### A table of bulk modulus, elastic constant C13 and density for crystals that contain chlorine

The bulk modulus, elastic constant C13 and density in this table came from MACE-MPA-0 calculations run in MACE, one for each of the 13 crystals that contain chlorine.

```
crystal    structure  bulk modulus (GPa)  C13 (GPa)  density (g/cm³)
Sc2PCl3       P4/mmm                54.6       5.20             2.70
K3I2Cl         P-3m1                12.9       9.46             2.74
KSr2AsCl2      P-6m2                22.2       5.87             3.09
ZnSnCl6          R-3                18.9      14.91             3.27
BaMgAsCl      P4/nmm                35.5      20.75             3.91
Cs2BrCl       P4/mmm                14.2       5.51             4.00
CsSnI2Cl      P4/mmm                18.1       7.99             4.02
LaYBr3Cl3        P-6                25.8      30.96             4.22
Mn2NCl         P-4m2                69.4      34.95             4.40
ZnNiPCl        I-4m2                75.2      51.24             4.63
InAgAsCl         R3m                35.7      23.90             4.78
Y2Ni3AsCl        R3m                71.4      44.73             6.13
Pt2NCl         P-4m2                97.2     111.86            11.42
```

Looking down the density column, Pt2NCl came out on top with 11.42 g/cm³, while Sc2PCl3 was at the other end with 2.70 g/cm³. When we lined up density against elastic constant C13, the crystals with a higher density mostly had a higher elastic constant C13 too, though not in every case. One exception was Cs2BrCl against K3I2Cl. Cs2BrCl had the higher density (4.00 g/cm³ against 2.74 g/cm³), yet its elastic constant C13 was lower, 5.51 GPa against 9.46 GPa.